## Overview of mean nearest-neighbour distance and formation energy in crystals that contain nitrogen

Below are the mean nearest-neighbour distance and formation energy of 10 crystals that contain nitrogen. All values were calculated with r2SCAN using the unnamed code.

```
crystal      structure  mean nearest-neighbour distance (Å)  formation energy (eV/atom)
AlGa2InAsN3         Cm                                1.978                     −0.3755
Zr3MoN4          P-6m2                                2.233                     −1.4124
Hf2Ta5N7          C2/m                                2.187                     −1.2476
Ta3MoN4          P-6m2                                2.209                     −1.1004
Re3N             P-6m2                                2.290                     −0.1031
Y2Sc5GaN8       P4/mmm                                2.221                     −1.7911
YScInN3           P3m1                                2.319                     −1.3273
Ti3Al2N5          C2/m                                2.041                     −1.6409
Ca3BN3          P4/mmm                                1.898                     −1.2686
HfNbVN3           I4mm                                2.107                     −1.3899
```

Across the table, knowing the mean nearest-neighbour distance of a crystal says little about its formation energy.

These results do not establish that all of the crystals can be made, and some exist only on paper.